Results for crystals that contain tin: volume per atom, effective electron mass and formation energy

Each row of the table is one of 10 crystals that contain tin. The columns hold volume per atom, effective electron mass and formation energy, and these were computed in VASP 6.6.1 with LDA.

| crystal | structure | volume per atom (Å³) | electron mass (mₑ) | formation energy (eV/atom) |
|---|---|---|---|---|
| Ga2Cd3SnO8 | Cm | 12.462 | 0.163 | -1.76 |
| Ba2TiSnO6 | Pmm2 | 13.018 | 1.147 | -3.10 |
| SiGeSn2O8 | Cmm2 | 10.101 | 0.253 | -2.27 |
| HfGe3Sn4N8 | Pm | 14.112 | 0.453 | -0.40 |
| Tl2SnBiAsS6 | P3 | 25.004 | 0.550 | -0.38 |
| BaSrZrSnO6 | Pmmm | 13.750 | 0.411 | -3.16 |
| Be2SiSnN4 | Aem2 | 9.417 | 0.438 | -1.01 |
| GeSnC6 | P-42m | 9.274 | 0.532 | 1.22 |
| MgSn2I3Br3 | P-31m | 32.825 | 0.291 | -1.08 |
| NaLaSn2O6 | Pmm2 | 12.925 | 0.242 | -2.46 |

Of all the crystals here, MgSn2I3Br3 has the largest volume per atom, with 32.825 Å³. The smallest volume per atom is found for GeSnC6, with 9.274 Å³. Put the effective electron mass column next to the volume per atom column and no pattern appears. In this set there is no clear link between them.